# Band gap and mean nearest-neighbour distance of crystals of space group Pmn2_1 that contain oxygen

Below you find the band gap and mean nearest-neighbour distance of 17 crystals of space group Pmn2_1 that contain oxygen. None of these values were measured. They were calculated with PBEsol in VASP 6.6.1.

\begin{tabular}{lrr}
\hline
crystal & band gap (eV) & mean nearest-neighbour distance (Å) \\
\hline
TaTeO & 0.0 & 2.2919 \\
NbTeO & 0.0 & 2.2881 \\
VTeO & 0.0 & 2.2077 \\
Ca3MgOF6 & 4.8 & 2.1315 \\
RbNaLi2O2 & 1.6 & 2.1021 \\
MgHf2CdO6 & 3.2 & 2.0817 \\
TaNbO4 & 0.0 & 1.9930 \\
YTi2AgO6 & 1.4 & 1.9809 \\
HfVO4 & 0.0 & 1.9023 \\
TiVO4 & 0.0 & 1.9020 \\
ZrWO5 & 1.0 & 1.8961 \\
TaNbO5 & 2.1 & 1.8845 \\
SnSiO4 & 2.0 & 1.8615 \\
MoGeO5 & 0.0 & 1.8417 \\
AlGaO3 & 2.5 & 1.7419 \\
MnHO2 & 0.0 & 1.3788 \\
FeHO2 & 0.0 & 1.3531 \\
\hline
\end{tabular}

The mean nearest-neighbour distance is largest for TaTeO. Its value is 2.2919 Å. The mean nearest-neighbour distance is smallest for FeHO2. Its value is 1.3531 Å. Next, compare the mean nearest-neighbour distance with the band gap. In this table, the two show no clear relation.

Calculations like these cannot tell us whether every one of these crystals can be made. Some of them exist only on paper.